**Calculated change in volume per atom and density of states near the Fermi level of point defects in crystals that contain chromium**

Listed below are the change in volume per atom and density of states near the Fermi level of 13 point defects in crystals that contain chromium. The numbers come from calculations with r2SCAN as the method and the unnamed code as the code.

```
crystal    crystal structure                      defect  change in volume (%)  DOS within 0.4 eV of the Fermi level (states/eV per atom)
VCrAs2                Pmc2_1                     12.5% P                  -1.5                                                       0.73
Cr3Rh                  Pm-3n  Ni-doped, cell of 32 atoms                  -1.0                                                       1.33
NbCr2            cubic Laves  Fe-doped, cell of 24 atoms                  -0.6                                                       1.11
TaCr2            cubic Laves  Mn-doped, cell of 24 atoms                  -0.4                                                       1.02
CrRh3             Cu3Au type                    4.17% Pt                   0.1                                                       1.01
Cr2N                   P-31m   O-doped, cell of 27 atoms                   0.1                                                       1.04
Cr3Si                  Pm-3n  Cu-doped, cell of 32 atoms                   0.4                                                       0.70
TiCrC2                  R-3m  Mo-doped, cell of 28 atoms                   2.0                                                       0.48
CrCo2Si              Heusler  Sn-doped, cell of 32 atoms                   2.5                                                       0.43
TaCr3CN3                P3m1  Si-doped, cell of 32 atoms                   3.4                                                       0.48
Nb2Cr2CN                P4mm  Cl-doped, cell of 24 atoms                   4.2                                                       0.48
Mg6ZnCrO8             P4/mmm   P-doped, cell of 32 atoms                   6.1                                                       0.03
ThCr2B6                 Immm                     16.7% F                  11.3                                                       0.35
```

Of all crystals in the table, ThCr2B6 with 16.7% F has the largest change in volume per atom, at 11.3 %, and VCrAs2 with 12.5% P the smallest, at -1.5 %. In most pairs of crystals, the one with the larger change in volume per atom has the lower density of states near the Fermi level. The tendency does not hold for O-doped Cr2N compared with VCrAs2 with 12.5% P. With 0.1 % its change in volume per atom is larger than the -1.5 % of VCrAs2 with 12.5% P, while its density of states near the Fermi level of 1.04 states/eV per atom is higher than 0.73 states/eV per atom.